**Table of effective hole mass and mean nearest-neighbour distance for crystals of space group Cm**

For 9 crystals of space group Cm, the effective hole mass and mean nearest-neighbour distance were calculated with LDA, using GPAW 26.7.0. The table collects the results.

| crystal | hole mass (mₑ) | mean nearest-neighbour distance (Å) |
|---|---|---|
| Ba2Mg4Bi3As | 0.15 | 2.92 |
| Ca2Mg3CdSb4 | 0.19 | 2.87 |
| Ba2Mg4BiAs3 | 0.21 | 2.81 |
| AlGa2In2As5 | 0.06 | 2.47 |
| WMoSe3S | 0.88 | 2.44 |
| Si5Ge3 | 0.17 | 2.36 |
| Be6TeSe5 | 0.34 | 2.21 |
| B4AsP3 | 0.36 | 1.95 |
| ZrHfIn4Si2O14 | 2.56 | 1.82 |

Ba2Mg4Bi3As has the largest mean nearest-neighbour distance in the table, 2.92 Å, and ZrHfIn4Si2O14 has the smallest, at 1.82 Å. The effective hole mass and the mean nearest-neighbour distance tend to move in opposite directions: a larger effective hole mass usually comes with a smaller mean nearest-neighbour distance. The tendency does not hold for Ca2Mg3CdSb4 and AlGa2In2As5. The effective hole mass of Ca2Mg3CdSb4 is larger (0.19 mₑ against 0.06 mₑ), but its mean nearest-neighbour distance is larger (2.87 Å against 2.47 Å).